# Results for crystals of four elements: net spin moment per atom and band gap

For 11 crystals of four elements, the net spin moment per atom and band gap were computed at the HSE06 level with VASP. The table gives the results. The crystal structures had been relaxed with PBE before these calculations. The mean atomic mass is not a result of the calculations. It follows directly from the formula.

```
crystal,net moment per atom (μB),band gap (eV),mean atomic mass (u)
AlFe2BiO6 (R3),0.000,2.6,44.36
HfV2MoO8 (Cmmm),0.333,0.0,42.03
LiMnPO4 (I-4),0.714,4.9,22.41
LiMn2InTe4 (I-42m),0.000,2.3,92.75
NaVP2S7 (C2),0.182,2.4,32.75
Mn2ZnCdSe4 (Pm),1.250,1.5,75.44
Mn2ZnCdS4 (Pm),1.250,2.0,51.99
Sr2RuSnO6 (P4/mmm),0.200,0.0,49.10
LiFePO4 (Pnma),0.571,4.1,22.54
K4MnZnTe4 (I222),0.500,2.7,78.71
ScFe2BiO6 (R3),0.000,3.0,46.16
```

Averaged over the 3 crystals that contain zinc, the net spin moment per atom is 1.000 μB. The remaining crystals average 0.250 μB. In these data, the net spin moment per atom does not follow the mean atomic mass in any clear way.